This table covers 7 crystals that contain gadolinium. Their net spin moment per atom and volume per atom were calculated in VASP at the PBE+U level.

```
crystal	structure	net moment per atom (μB)	volume per atom (Å³)
Gd2Sn2O7	Fd-3m	1.27	13.51
GdIrC2	Pnma	1.75	12.64
Gd3Os2Ge3	Cmcm	0.00	20.86
KGd3F10	Fm-3m	1.50	15.04
Gd3Pd7P4	C2/m	0.00	17.15
GdGaRu6Ge5	P6mm	0.53	16.04
GdNiSn	Pnma	0.00	20.99
```

Broadly, a larger volume per atom goes with a smaller net spin moment per atom in this set. Despite a volume per atom of 15.04 Å³, larger than the 13.51 Å³ of Gd2Sn2O7, KGd3F10 has a net spin moment per atom of 1.50 μB, which is larger than the 1.27 μB of Gd2Sn2O7.